### The minimum direct gaps of crystals that contain aluminium

For 11 crystals that contain aluminium, the minimum direct gaps were calculated with HSE06@PBE, using GPAW 26.7.0. The table collects the results. The structures used here come from an earlier relaxation with r2SCAN. The mean atomic mass in the table follows from the formula alone and needs no calculation.

| crystal | mean atomic mass (u) | minimum direct gap (eV) |
|---|---|---|
| Al2BAs3 (P3m1) | 48.26 | 0.9 |
| SrZrAl2O6 (I-42m) | 32.88 | 4.7 |
| AlIn3O6 (R3) | 46.74 | 3.4 |
| AlInAsP (P3m1) | 61.92 | 1.9 |
| BaZrAl2O6 (I-42m) | 37.85 | 4.7 |
| AlIn2N3 (P3m1) | 49.77 | 1.3 |
| AlBN2 (P-4m2) | 16.45 | 4.5 |
| Al3Ga2InN6 (P31m) | 34.94 | 3.4 |
| AlGa5N6 (R3) | 38.30 | 3.6 |
| Al5In3N8 (P3m1) | 36.96 | 1.5 |
| NaZr2AlO6 (Pmm2) | 32.84 | 4.3 |

Crystals with a larger minimum direct gap mostly have a lower mean atomic mass. The tendency does not hold for AlIn3O6 and Al5In3N8. The minimum direct gap of AlIn3O6 is larger (3.4 eV against 1.5 eV), but its mean atomic mass is higher (46.74 u against 36.96 u). For the minimum direct gap, the mean is 4.6 eV over the 3 crystals that contain zirconium and 2.6 eV over all others.